**Calculated density of states near the Fermi level and volume per atom of crystals that contain gallium**

Below are the density of states near the Fermi level and volume per atom of 10 crystals that contain gallium. The values come from PBE+D3(BJ) calculations done in VASP 6.6.1, not from measurement. The mean atomic mass is not a result of the calculations. It follows directly from the formula.

| crystal | structure | DOS within 0.2 eV of the Fermi level (states/eV per atom) | volume per atom (Å³) | mean atomic mass (u) |
|---|---|---|---|---|
| VGaSe2S2 | Pm | 0.483 | 19.46 | 57 |
| Li2Ga2Se3S | P3m1 | 0.123 | 19.91 | 53 |
| Ga2InAs2N | P3m1 | 0.123 | 20.63 | 70 |
| GaCuSb2Se5 | P3m1 | 0.205 | 22.38 | 86 |
| Al2GaInSe6 | P-3m1 | 0.363 | 23.55 | 71 |
| NbGaP2I2 | P2/m | 0.528 | 23.98 | 80 |
| Ga2Te2Se | R-3m | 0.392 | 24.25 | 95 |
| GaSbTe2Se | C2/m | 0.345 | 27.18 | 105 |
| GaAuBr4 | Cmmm | 0.189 | 27.89 | 98 |
| NaGaTeSe | P3m1 | 0.527 | 29.07 | 75 |

Of all entries, NaGaTeSe has the largest volume per atom (29.07 Å³), while VGaSe2S2 has the smallest (19.46 Å³). As a rule, the mean atomic mass tends to be higher where the volume per atom is larger. Compare NaGaTeSe and Ga2Te2Se: NaGaTeSe has a larger volume per atom, 29.07 Å³ against 24.25 Å³, and still its mean atomic mass of 75 u is lower than the 95 u of Ga2Te2Se. Averaged over the 3 crystals that contain tellurium, the volume per atom is 26.83 Å³. For the rest it is 22.54 Å³.